Computed electron affinity and band gap for films that contain titanium

Using PBE in VASP 6.6.1, we computed the electron affinity and band gap of 15 films that contain titanium. The table summarizes what came out. Before these calculations, all structures had been relaxed with PBEsol.

\begin{tabular}{lrrrr}
\hline
crystal & crystal structure & film & electron affinity (eV) & band gap (eV) \\
\hline
SrTiO3(100) & I4/mcm & 11.0 Å & 3.7 & 2.6 \\
Cs2TiCl6(111) & Fm-3m & 17.6 Å & 4.3 & 2.3 \\
Sr2ZrTiO6(100) & I4/m & 11.2 Å & 3.1 & 3.0 \\
TiGeO4(010) & Cmmm & 9.6 Å & 6.7 & 0.8 \\
TiInF4(110) & P-43m & 7.2 Å & 2.9 & 0.2 \\
Ti2CO2(100) & I-4m2 & 9.8 Å & 4.1 & 0.2 \\
TiSiGeC(11-20) & P3m1 & 3.6 Å & 3.2 & 0.2 \\
KTiSe2(11-20) & R3m & 3.7 Å & 3.2 & 0.4 \\
HfTiO4(100) & C2/m & 5.0 Å & 3.2 & 2.7 \\
Sr2TiO4(001) & I4/mmm & 18.8 Å & 2.0 & 2.0 \\
TiSiO4(001) & P2\_1 & 4.8 Å & 5.3 & 0.9 \\
Hf2Ti2SeO7(100) & – & 8 Å, Se at the surface & 4.4 & 2.6 \\
Hf2Ti2SO7(100) & – & 8 Å, S at the surface & 4.4 & 2.9 \\
MgTiO3(11-20) & R-3 & 10.1 Å & 3.9 & 3.0 \\
TiO2(10-11) & P3\_121 & 3.9 Å & 4.8 & 2.6 \\
\hline
\end{tabular}

In this table, electron affinity and band gap show no clear relation to each other. Of the crystals listed, TiGeO4(010) has the largest electron affinity (6.7 eV) and Sr2TiO4(001) has the smallest electron affinity (2.0 eV).